We calculate density, formation energy and volume per atom for 9 crystals that contain arsenic with PET-OMat-S+D3(BJ), running UPET, and list the results below. The mean atomic mass is not a calculated result. It follows directly from the formula.

| crystal | structure | density (g/cm³) | formation energy (eV/atom) | volume per atom (Å³) | mean atomic mass (u) |
|---|---|---|---|---|---|
| Sr3BiAs | Pm-3m | 4.63 | -0.84 | 39.2 | 109.4 |
| In5Sb2As3 | C2 | 5.58 | -0.11 | 31.0 | 104.2 |
| CdSnAs2 | I-42d | 5.57 | -0.06 | 28.4 | 95.2 |
| Ga5Sb4As | I-4 | 5.49 | -0.12 | 27.5 | 91.1 |
| In2AsP | I-42d | 5.16 | -0.17 | 27.0 | 83.9 |
| GaInAsP | R3m | 4.97 | -0.24 | 24.3 | 72.6 |
| AlGa4As4P | Cm | 4.74 | -0.33 | 22.3 | 63.7 |
| Si2AsP | Cm | 3.23 | -0.09 | 20.9 | 40.5 |
| Ga2B2Sb2AsP | Pm | 5.38 | 0.18 | 19.7 | 63.8 |

The table shows the mean atomic mass mostly following the volume per atom: larger volume per atom, higher mean atomic mass. Not every pair follows the pattern. For AlGa4As4P and Ga2B2Sb2AsP, the volumes per atom are 22.3 Å³ and 19.7 Å³, so AlGa4As4P has the larger volume per atom, yet the mean atomic masses are 63.7 u and 63.8 u, and the mean atomic mass of AlGa4As4P is the lower one. The volume per atom spans from 19.7 Å³ for Ga2B2Sb2AsP to 39.2 Å³ for Sr3BiAs.